For this table I ran UPET 0.3.1 with PET-OMAD-S on 8 crystals that contain lanthanum and took their formation energy, longitudinal speed of sound and transverse speed of sound from the output.

| crystal | formation energy (eV/atom) | longitudinal speed of sound (km/s) | transverse speed of sound (km/s) |
|---|---|---|---|
| K3LaY2Te6 (C2/m) | -1.37 | 3.19 | 1.79 |
| LaN (rock salt) | -1.15 | 5.93 | 2.74 |
| Ca2LaPC (P4mm) | -0.43 | 4.55 | 2.37 |
| LaInGe (P6_3/mmc) | -0.53 | 3.68 | 1.96 |
| La3Te2S (I4/mmm) | -1.60 | 3.56 | 1.55 |
| La3PbTe4 (Pm-3m) | -1.13 | 3.38 | 1.40 |
| La4TeS3 (Pm-3m) | -1.81 | 4.50 | 1.93 |
| La3PbS4 (Pm-3m) | -1.70 | 4.55 | 2.07 |

I get the highest transverse speed of sound for LaN (2.74 km/s) and the lowest transverse speed of sound for La3PbTe4 (1.40 km/s). I see a general trend: a higher longitudinal speed of sound usually comes with a higher transverse speed of sound. An exception I noticed is La3Te2S: its longitudinal speed of sound of 3.56 km/s is above the 3.19 km/s of K3LaY2Te6, but its transverse speed of sound, 1.55 km/s, is lower than the 1.79 km/s I get for K3LaY2Te6. Among the 4 crystals that contain tellurium, the mean transverse speed of sound is 1.67 km/s, compared with 2.29 km/s for the remaining ones.